Here we look at 8 crystals of space group R3m. Their maximum zone-centre phonon frequency without LO shift, shear modulus, transverse speed of sound and elastic constant C12 were calculated in SevenNet 0.13.0 with SevenNet-l3i5, and the table below shows the results.

```
crystal     max. phonon at Γ, no LO shift (cm⁻¹)  shear modulus (GPa)  transverse speed of sound (km/s)  C12 (GPa)
GaHgSbSe                                     195                   15                              1.54      22.98
MgCd3Se3S                                    280                   16                              1.85      36.35
CdGeAsP                                      334                   17                              1.88      40.28
FeNiRu2Si8                                   409                   21                              1.97     130.70
AlInCd3O6                                    663                   27                              2.12      99.59
Zn2In2CdO6                                   615                   36                              2.44     121.89
Ti2GaN                                       488                   62                              3.31     104.08
Ti3Co8W                                      369                   75                              2.88     147.21
```

- There is a general tendency in the table for the transverse speed of sound to increase as the maximum zone-centre phonon frequency without LO shift increases.
- Contrary to this tendency, AlInCd3O6 has a higher maximum zone-centre phonon frequency without LO shift than Ti2GaN (663 cm⁻¹ against 488 cm⁻¹), while its transverse speed of sound is lower (2.12 km/s against 3.31 km/s).
- As for the maximum zone-centre phonon frequency without LO shift, the two ends of the range are marked by AlInCd3O6 with 663 cm⁻¹ and by GaHgSbSe with 195 cm⁻¹.